## Surface energy, band gap and electron affinity for films that contain gallium

The following table contains calculated surface energy, band gap and electron affinity for 9 films that contain gallium. All calculations used PBE and were run in Quantum ESPRESSO.

| crystal | crystal structure | film | surface energy (J/m²) | band gap (eV) | electron affinity (eV) |
|---|---|---|---|---|---|
| Al3GaIn2N6(10-10) | P31m | 14.8 Å | 1.47 | 1.30 | 3.893 |
| GaIn2N3(100) | Cmc2_1 | 10.4 Å | 1.37 | 0.49 | 4.672 |
| Al2GaP2N(100) | I-4m2 | 7.3 Å | 0.77 | 0.85 | 4.133 |
| Al2Ga2AsP3(11-20) | R3m | 7.9 Å | 0.74 | 1.29 | 4.175 |
| AlGa2As3(11-20) | P3m1 | 6.1 Å | 0.65 | 0.35 | 4.774 |
| Ga2AsP(100) | Pmn2_1 | 5.9 Å | 0.59 | 1.00 | 4.468 |
| AlGaSbAs(010) | Cm | 4.2 Å | 0.41 | 1.65 | 3.707 |
| GaIn3Sb4(010) | Cm | 9.3 Å | 0.34 | 0.66 | 3.909 |
| AlGaAsN(11-20) | R3m | 7.2 Å | 0.21 | 0.42 | 4.578 |

On the whole, the band gap tends to be smaller where the electron affinity is larger. Al2Ga2AsP3(11-20) and GaIn3Sb4(010) depart from this trend: Al2Ga2AsP3(11-20) has the larger electron affinity (4.175 eV against 3.909 eV), yet its band gap is larger (1.29 eV against 0.66 eV).